# Overview of the calculated lattice parameter a and density of crystals with the rutile structure

The lattice parameter a and density of 19 crystals with the rutile structure are listed in the table below. All values were calculated with WC in SIESTA 5.4.2.

```json
[
  {"crystal": "RuSe2", "a (Å)": 5.65, "density (g/cm³)": 7.035},
  {"crystal": "PbO2", "a (Å)": 5.05, "density (g/cm³)": 8.966},
  {"crystal": "RuS2", "a (Å)": 5.32, "density (g/cm³)": 5.316},
  {"crystal": "ZrO2", "a (Å)": 4.85, "density (g/cm³)": 5.339},
  {"crystal": "HfO2", "a (Å)": 4.81, "density (g/cm³)": 9.385},
  {"crystal": "NiF2", "a (Å)": 4.63, "density (g/cm³)": 4.893},
  {"crystal": "MgH2", "a (Å)": 4.46, "density (g/cm³)": 1.442},
  {"crystal": "MgF2", "a (Å)": 4.64, "density (g/cm³)": 3.095},
  {"crystal": "TiO2", "a (Å)": 4.60, "density (g/cm³)": 4.253},
  {"crystal": "GeO2", "a (Å)": 4.46, "density (g/cm³)": 5.973},
  {"crystal": "SnO2", "a (Å)": 4.81, "density (g/cm³)": 6.629},
  {"crystal": "CdF2", "a (Å)": 5.04, "density (g/cm³)": 5.570},
  {"crystal": "CaBr2", "a (Å)": 6.75, "density (g/cm³)": 3.344},
  {"crystal": "PdF2", "a (Å)": 4.81, "density (g/cm³)": 5.972},
  {"crystal": "RuO2", "a (Å)": 4.48, "density (g/cm³)": 7.094},
  {"crystal": "CaCl2", "a (Å)": 6.35, "density (g/cm³)": 2.189},
  {"crystal": "WO2", "a (Å)": 4.96, "density (g/cm³)": 10.843},
  {"crystal": "VO2", "a (Å)": 4.54, "density (g/cm³)": 4.739},
  {"crystal": "SiO2", "a (Å)": 4.20, "density (g/cm³)": 4.201}
]
```

When the crystals are compared by density, no consistent pattern in the lattice parameter a emerges. Values of the density range from 1.442 g/cm³ for MgH2 to 10.843 g/cm³ for WO2.